Crystals of 5 elements: calculated band gap, Young's modulus and transverse speed of sound

I ran LDA calculations in CP2K 2026.2 for 6 crystals of 5 elements, and the table gives the band gap, Young's modulus and transverse speed of sound that came out of them. I expect the band gaps from LDA to be smaller than measured ones, as they usually are. Calculations of this kind do not show whether all of these crystals can be made, and some of them exist only on paper.

```
crystal        structure  band gap (eV)  Young's modulus (GPa)  transverse speed of sound (km/s)
ZnAlGaSiAs4          I-4           1.22                 114.04                              3.11
AlIn3SbAsP2           Cm           0.24                  80.52                              2.50
ZnCuAgGeS4           I-4           0.35                  80.49                              2.50
AlGaIn2Sb2As2       Pmm2           0.00                  74.31                              2.32
AlGaIn2Sb3As        Amm2           0.00                  71.13                              2.26
AlGaIn2Bi2As2       Pmm2           0.00                  65.68                              1.99
```

As a tendency, the transverse speed of sound and the band gap rise together in this table.